For 11 crystals with the half-Heusler structure, the minimum direct gap, volume per atom and density were calculated with LDA. The program used was GPAW 26.7.0. The table below shows the results. The mean atomic mass in the table is not a result of the calculations. It follows directly from the chemical formula.

```
crystal	minimum direct gap (eV)	mean atomic mass (u)	volume per atom (Å³)	density (g/cm³)
TiCoSb	1.87	76	15.923	7.945
NbRuBi	1.46	134	19.691	11.327
NbRuAs	1.47	90	16.753	8.885
YNiBi	1.05	119	20.990	9.403
NbRuSb	1.37	105	18.668	9.362
VFeSb	1.01	76	15.152	8.349
HfPdPb	1.27	164	20.877	13.047
ScAuGe	1.05	105	19.297	9.022
LiMgN	2.74	15	9.878	2.536
LuPdSb	0.84	134	21.505	10.377
TaRuSb	1.76	135	18.675	11.968
```

The table shows a tendency for the mean atomic mass to increase with the volume per atom. Some crystals do not fit this tendency. The tendency does not hold for YNiBi and TaRuSb. For YNiBi, the volume per atom is 20.990 Å³ and the mean atomic mass is 119 u. For TaRuSb, they are 18.675 Å³ and 135 u. So YNiBi has the larger volume per atom but the lower mean atomic mass.

The series NbRuAs 16.753 Å³, NbRuSb 18.668 Å³, NbRuBi 19.691 Å³ differs in one element only, which moves down a group of the periodic table. Along the series the volume per atom increases at every step. LuPdSb has the largest volume per atom, 21.505 Å³. LiMgN has the smallest, 9.878 Å³. LDA usually gives volumes slightly smaller than measured, and so densities slightly too high.